The table below lists the density of states near the Fermi level and maximum atomic spin moment of 13 cobalt-doped crystals, all calculated with PBEsol in VASP.

<table>
<tr><th>crystal</th><th>crystal structure</th><th>defect</th><th>DOS within 0.4 eV of the Fermi level (states/eV per atom)</th><th>max. spin moment of an atom (μB)</th></tr>
<tr><td>TiCrN2</td><td>P4/mmm</td><td>Co-doped, cell of 32 atoms</td><td>0.45</td><td>2.4</td></tr>
<tr><td>CrMo3N4</td><td>P-3m1</td><td>Co-doped, cell of 32 atoms</td><td>0.48</td><td>1.7</td></tr>
<tr><td>V2O3</td><td>R-3c</td><td>Co-doped, cell of 40 atoms</td><td>0.59</td><td>1.6</td></tr>
<tr><td>LiIr</td><td>WC type</td><td>Co-doped, cell of 36 atoms</td><td>0.62</td><td>1.3</td></tr>
<tr><td>Mo</td><td>bcc</td><td>Co-doped, cell of 32 atoms</td><td>0.72</td><td>1.4</td></tr>
<tr><td>MnPd2</td><td>Pnma</td><td>Co-doped, cell of 24 atoms</td><td>0.72</td><td>3.8</td></tr>
<tr><td>MnNi</td><td>CsCl type</td><td>Co-doped, cell of 32 atoms</td><td>0.78</td><td>3.4</td></tr>
<tr><td>FeGe</td><td>P2_13</td><td>Co-doped, cell of 32 atoms</td><td>0.82</td><td>1.1</td></tr>
<tr><td>Fe3Sn</td><td>P6_3/mmc</td><td>Co-doped, cell of 24 atoms</td><td>0.83</td><td>2.3</td></tr>
<tr><td>FePt3</td><td>P4/mmm</td><td>Co-doped, cell of 32 atoms</td><td>0.95</td><td>3.2</td></tr>
<tr><td>Fe3C</td><td>Pnma</td><td>Co-doped, cell of 32 atoms</td><td>0.96</td><td>1.9</td></tr>
<tr><td>PtRu</td><td>R-3m</td><td>Co-doped, +1% biaxial strain in the (0001) plane, cell of 32 atoms</td><td>1.30</td><td>1.7</td></tr>
<tr><td>Ni7Au</td><td>Fm-3m</td><td>Co-doped, cell of 32 atoms</td><td>1.50</td><td>1.8</td></tr>
</table>

Sorting by maximum atomic spin moment does not bring the density of states near the Fermi level into any recognisable order here. Density of states near the Fermi level runs from 0.45 states/eV per atom for Co-doped TiCrN2 up to 1.50 states/eV per atom for Co-doped Ni7Au.